# Electron affinity, ionisation energy and band gap of films that contain oxygen

The table lists the electron affinity, ionisation energy and band gap of 16 films that contain oxygen, calculated with HSE06@PBE in GPAW. Atomic positions and cell parameters were taken from earlier relaxations with r2SCAN.

```
crystal            crystal structure    film  electron affinity (eV)  ionisation energy (eV)  band gap (eV)
NaHO(010)                     P2_1/m  10.1 Å                    1.31                    5.64           4.33
NaCNO(11-20)                     R3m   6.9 Å                    1.34                    7.25           5.91
CaLaAlO4(100)                   I4mm   7.4 Å                    1.38                    5.93           4.54
BaO2(001)                     I4/mmm   6.8 Å                    1.49                    5.71           4.22
LuYO3(11-20)                    P3m1   5.5 Å                    1.52                    5.24           3.73
HfO2(100)                   P4_2/nmc   3.5 Å                    1.59                    7.30           5.71
Li2SiO3(110)                  Cmc2_1   4.6 Å                    2.02                    7.82           5.80
Hf2N2O(101)                   I4/mmm  11.2 Å                    2.19                    5.75           3.55
MgSiO3(001)                     C2/c   7.4 Å                    2.30                    7.23           4.93
LiGaO2(100)                   Pna2_1   8.1 Å                    3.33                    6.99           3.67
TaInO4(001)                     P2/c  10.3 Å                    3.52                    7.99           4.47
Al4GeO8(001)                    C2/m  15.2 Å                    3.95                    7.89           3.94
MgGeO3(001)                     Pnma   9.9 Å                    4.53                    8.12           3.59
MgZn2Cd3O6(10-10)               P31m  10.1 Å                    4.73                    7.02           2.29
HfSnO4(100)                     Cmmm   6.7 Å                    5.48                    8.92           3.45
In2O3(001)                      C2/m  19.8 Å                    5.48                    7.79           2.30
```

The ionisation energy tends to increase with the electron affinity: crystals whose electron affinity is larger mostly have a higher ionisation energy. One deviation concerns Hf2N2O(101) and NaCNO(11-20): with 2.19 eV against 1.34 eV, Hf2N2O(101) has the larger electron affinity, yet its ionisation energy, 5.75 eV, is lower than the 7.25 eV of NaCNO(11-20). A further exception is MgZn2Cd3O6(10-10): its electron affinity of 4.73 eV is larger than that of Li2SiO3(110) (2.02 eV), yet its ionisation energy of 7.02 eV is lower than that of Li2SiO3(110) (7.82 eV). With 8.92 eV, the ionisation energy of HfSnO4(100) is the highest in the set. With 5.24 eV, that of LuYO3(11-20) is the lowest.